## Values of outward shift of the neighbours and maximum gap near the Fermi level across point defects in crystals that contain selenium

Below are calculated outward shift of the neighbours and maximum gap near the Fermi level for 9 point defects in crystals that contain selenium. The method throughout is r2SCAN+D3(BJ)-ATM, and the code is the unnamed code.

```
crystal	crystal structure	defect	mean outward shift of neighbours (Å)	max. gap near the Fermi level (eV)
Be4CdSe2S3	R3m	Se-on-S antisite (site 1 of 3), cell of 40 atoms	0.08	2.605
Sc4SeS5	–	S vacancy (site 3 of 5), sheet, cell of 29 atoms	0.08	1.627
KMo3Se3	P6_3/m	Mo vacancy, cell of 27 atoms	-0.03	0.249
Cd3Hg2Se2S3	R3m	Hg-on-Se antisite (next to 4 Hg), cell of 40 atoms	0.13	0.711
Mg2Zn4Te5Se	P3m1	Zn-on-Mg antisite (site 1 of 2), cell of 36 atoms	-0.10	1.331
Ga4In2SeS5	–	Ga vacancy (site 3 of 4), sheet, cell of 35 atoms	-0.67	1.527
CdHg2Te2Se	P3m1	Cd vacancy, cell of 23 atoms	-0.14	0.308
Hf5Se9S	P3m1	Se vacancy (site 5 of 9), cell of 44 atoms	0.33	0.488
In4SeS5	C2	S-on-Se antisite, cell of 40 atoms	-0.07	0.835
```

Knowing the outward shift of the neighbours of a crystal here does not tell you much about its maximum gap near the Fermi level. Of all the entries, the Se vacancy in Hf5Se9S has the largest outward shift of the neighbours, at 0.33 Å, and the Ga vacancy in Ga4In2SeS5 has the smallest, at -0.67 Å.